## Longitudinal speed of sound, density, Poisson's ratio and formation energy of crystals of space group Cc

Listed here are 13 crystals of space group Cc together with their longitudinal speed of sound, density, Poisson's ratio and formation energy, each obtained from a PET-MAD-S 1.6 calculation in UPET.

| crystal | longitudinal speed of sound (km/s) | density (g/cm³) | Poisson's ratio | formation energy (eV/atom) |
|---|---|---|---|---|
| HfSi3Ge2N8 | 7.817 | 5.132 | 0.2853 | −0.9554 |
| Si5GeP8 | 6.521 | 2.615 | 0.2587 | −0.0041 |
| Si2Ge3Sn | 5.121 | 4.615 | 0.2520 | 0.0383 |
| MgCd2TeS2 | 4.030 | 4.455 | 0.3512 | −0.9728 |
| SrLa2P2Cl2 | 3.958 | 4.413 | 0.2777 | −2.0715 |
| Ga2TeSeS | 3.527 | 4.580 | 0.2180 | −0.6787 |
| LiPSe2 | 3.348 | 3.711 | 0.2110 | −0.5935 |
| Cu2HgSiTe3Se | 3.312 | 6.286 | 0.3569 | −0.1045 |
| AlGa2Cd3Bi3Te3 | 3.229 | 6.218 | 0.2938 | −0.2918 |
| GaInTeS2 | 3.223 | 4.336 | 0.2297 | −0.6967 |
| NaHgAsS3 | 3.018 | 4.603 | 0.2819 | −0.5501 |
| ZnHg2Te3 | 2.984 | 7.138 | 0.3304 | −0.3387 |
| BiSbTe3 | 1.979 | 6.689 | 0.3091 | −0.1092 |

The Poisson's ratio ranges from 0.2110 for LiPSe2 to 0.3569 for Cu2HgSiTe3Se. As a rule, though with some exceptions, the crystals with the higher densities also have the higher Poisson's ratios.

Not every pair follows the pattern. For HfSi3Ge2N8 and MgCd2TeS2, the densities are 5.132 g/cm³ and 4.455 g/cm³, so HfSi3Ge2N8 has the higher density, yet the Poisson's ratios are 0.2853 and 0.3512, and the Poisson's ratio of HfSi3Ge2N8 is the lower one. The 3 crystals that contain mercury have a mean Poisson's ratio of 0.3231, and the others one of 0.2686.